The following table gives calculated effective electron masses for 6 crystals of space group P4/mmm that contain oxygen. The calculations used vdW-DF as implemented in SIESTA 5.4.2. The calculations start from structures that had already been relaxed with PBEsol. Mean atomic masses in the table follow from the formulas and are not outputs of the calculations.

<table>
<tr><th>crystal</th><th>mean atomic mass (u)</th><th>electron mass (mₑ)</th></tr>
<tr><td>Ba2ZrPbO6</td><td>67</td><td>0.290</td></tr>
<tr><td>Ba2ZrHfO6</td><td>64</td><td>0.509</td></tr>
<tr><td>Ba2ZrSnO6</td><td>58</td><td>0.387</td></tr>
<tr><td>K3Ta2NbO9</td><td>48</td><td>0.409</td></tr>
<tr><td>Sr3HfTi2O9</td><td>45</td><td>0.648</td></tr>
<tr><td>BaSrTi2O6</td><td>42</td><td>0.587</td></tr>
</table>

The effective electron mass is largest for Sr3HfTi2O9, with 0.648 mₑ, and smallest for Ba2ZrPbO6, with 0.290 mₑ. A higher mean atomic mass tends to go with a smaller effective electron mass, although not in every case.

Ba2ZrHfO6 has a higher mean atomic mass than Ba2ZrSnO6 (64 u against 58 u), yet its effective electron mass is larger, at 0.509 mₑ against 0.387 mₑ. The 3 crystals that contain zirconium have a mean effective electron mass of 0.395 mₑ. For the others, the mean is 0.548 mₑ.